Calculations with PBEsol in Quantum ESPRESSO provide the elastic constant C13, shear modulus, mean nearest-neighbour distance and bulk modulus of 11 crystals of space group R3 that contain oxygen, which are set out in the table below.

\begin{tabular}{lrrrr}
\hline
crystal & C13 (GPa) & shear modulus (GPa) & mean nearest-neighbour distance (Å) & bulk modulus (GPa) \\
\hline
NaLiTaNbO6 & 64.85 & 68.0 & 1.975 & 109.15 \\
ScAl3O6 & 116.70 & 119.7 & 1.888 & 219.71 \\
LiHgAs3O6 & 4.10 & 11.0 & 1.833 & 22.08 \\
Al3InO6 & 112.25 & 116.2 & 1.898 & 214.65 \\
MgZnSn2O6 & 90.71 & 63.7 & 2.037 & 156.59 \\
Li2TaSbO6 & 96.02 & 103.6 & 1.966 & 141.25 \\
Al2GaInO6 & 115.85 & 101.6 & 1.909 & 211.82 \\
NaLiTa2O6 & 77.41 & 81.9 & 1.992 & 122.50 \\
Y3AlO6 & 95.73 & 70.5 & 2.032 & 153.54 \\
ScAlGa2O6 & 122.72 & 95.9 & 1.922 & 210.10 \\
KHgAs3O6 & 17.44 & 7.0 & 1.886 & 28.48 \\
\hline
\end{tabular}

The highest elastic constant C13 in the table is found for ScAlGa2O6, namely 122.72 GPa, and the lowest for LiHgAs3O6, namely 4.10 GPa. On the whole, crystals with a higher elastic constant C13 also tend to have a higher bulk modulus, although the tendency is not without exceptions. An exception can be seen in Li2TaSbO6 compared with MgZnSn2O6, since Li2TaSbO6 has a higher elastic constant C13 (96.02 GPa as opposed to 90.71 GPa) but a lower bulk modulus (141.25 GPa as opposed to 156.59 GPa). A further exception is found for ScAlGa2O6 and Al3InO6. Of the two, ScAlGa2O6 has the higher elastic constant C13 (122.72 GPa against 112.25 GPa), yet its bulk modulus of 210.10 GPa is lower than the 214.65 GPa of Al3InO6. For the 5 crystals that contain aluminium, the elastic constant C13 averages 112.65 GPa, whereas for the remaining crystals it averages 58.42 GPa.